**Calculated volumes per atom of crystals of space group F-43m that contain sulfur**

The following values of volumes per atom for 8 crystals of space group F-43m that contain sulfur are calculated, not measured. The calculations used PBEsol as implemented in GPAW. The mean atomic mass given for each crystal follows from its formula alone.

| crystal | volume per atom (Å³) | mean atomic mass (u) |
|---|---|---|
| LiLu4InS8 | 23.060 | 77.0 |
| LiLu4GaS8 | 22.214 | 73.8 |
| LiLu4AlS8 | 22.058 | 70.7 |
| MgIn4CuS8 | 21.283 | 57.4 |
| ZnSO4 | 19.768 | 26.9 |
| Cu6BiPS8 | 18.466 | 54.9 |
| NaLiMn4S8 | 17.437 | 36.2 |
| V4GaS8 | 16.926 | 40.8 |

On the whole, the mean atomic mass tends to be higher where the volume per atom is larger. Compare ZnSO4 and V4GaS8: the volume per atom is larger for ZnSO4 (19.768 Å³ as opposed to 16.926 Å³), yet the mean atomic mass of ZnSO4 is lower, at 26.9 u against 40.8 u. Among the 3 crystals that contain lutetium, the volume per atom averages 22.444 Å³. Among the remaining crystals it averages 18.776 Å³.